# Crystals that contain chromium: net spin moment per atom and band gap

Calculations with r2SCAN in VASP gave the net spin moment per atom and band gap shown here. The set covers 11 crystals that contain chromium. Relaxation of the structures preceded these runs and used PBE.

| crystal | structure | net moment per atom (μB) | band gap (eV) |
|---|---|---|---|
| SrCrPbBiSe6 | F-43m | 0.30 | 0.000 |
| Cr3MoO8 | Cmmm | 0.67 | 0.000 |
| HfCrCN | P4/mmm | 0.64 | 0.000 |
| MnCrSb2 | P-3m1 | 1.67 | 0.000 |
| CrGa4 | C2/m | 0.00 | 0.000 |
| Cr2PCl | P-4m2 | 2.00 | 0.329 |
| ZrCrAgSe4 | P2/m | 0.43 | 0.378 |
| Cr2S3 | R-3 | 1.20 | 0.390 |
| MgCr4FeO8 | Imm2 | 0.29 | 0.498 |
| TaNbCr2O8 | C222 | 0.50 | 0.763 |
| Cr2InBiO6 | R3 | 0.60 | 1.468 |

In this set, the band gap does not follow the net spin moment per atom. Split the table by whether the crystals contain oxygen. The 4 that do have a mean band gap of 0.682 eV. The others have 0.157 eV.

These results say nothing about whether each crystal can be made. Some of the crystals are only known on paper.